Scope: 7 crystals of space group P3m1 that contain nitrogen. Quantities: density and volume per atom. Method: WC, run in ABINIT. The column for mean atomic mass follows directly from each formula and involves no calculation of the crystal.

| crystal | density (g/cm³) | mean atomic mass (u) | volume per atom (Å³) |
|---|---|---|---|
| AlBN2 | 3.332 | 16 | 8.20 |
| ScBN2 | 3.480 | 21 | 9.99 |
| GaBN2 | 5.248 | 27 | 8.59 |
| GaAlN2 | 4.728 | 31 | 10.95 |
| InBN2 | 6.111 | 38 | 10.44 |
| In3BN4 | 6.460 | 51 | 13.22 |
| GaIn3N4 | 6.718 | 59 | 14.53 |

The volume per atom and the mean atomic mass tend to rise together. Where the volume per atom is larger, the mean atomic mass is mostly higher. ScBN2 departs from the tendency relative to GaBN2: a larger volume per atom (9.99 Å³ against 8.59 Å³) with a lower mean atomic mass (21 u against 27 u). For AlBN2 8.20 Å³, GaBN2 8.59 Å³, InBN2 10.44 Å³, where one element moves down its group, each step raises the volume per atom.